**Films with (110) faces: electron affinity, minimum direct gap and ionisation energy**

Here we list electron affinity, minimum direct gap and ionisation energy for 6 films with (110) faces. The calculations used vdW-DF2 and were run in SIESTA 5.4.2. Structure relaxation was done with PBEsol prior to the calculations listed here.

| crystal | crystal structure | film | electron affinity (eV) | minimum direct gap (eV) | ionisation energy (eV) |
|---|---|---|---|---|---|
| GaInP2(110) | I-42d | 4.0 Å | 3.8 | 2.1 | 5.62 |
| Sn(110) | Ia-3 | 5.6 Å, H-capped | 4.1 | 0.9 | 5.00 |
| InP(110) | zinc blende | 12.5 Å | 4.2 | 1.1 | 5.38 |
| PbTe(110) | rock salt | 11.5 Å | 4.4 | 0.4 | 4.62 |
| GaAgSe2(110) | I-42d | 6.3 Å | 4.5 | 1.6 | 5.99 |
| In2Ge2O7(110) | C2/m | 15.7 Å | 6.1 | 1.6 | 7.55 |

The table shows a trend. Where the ionisation energy is higher, the minimum direct gap is mostly larger. One exception is In2Ge2O7(110). It has a higher ionisation energy than GaInP2(110) (7.55 eV against 5.62 eV), but its minimum direct gap is smaller (1.6 eV against 2.1 eV). The 3 crystals that contain indium have a mean minimum direct gap of 1.6 eV. The others have a mean of 1.0 eV.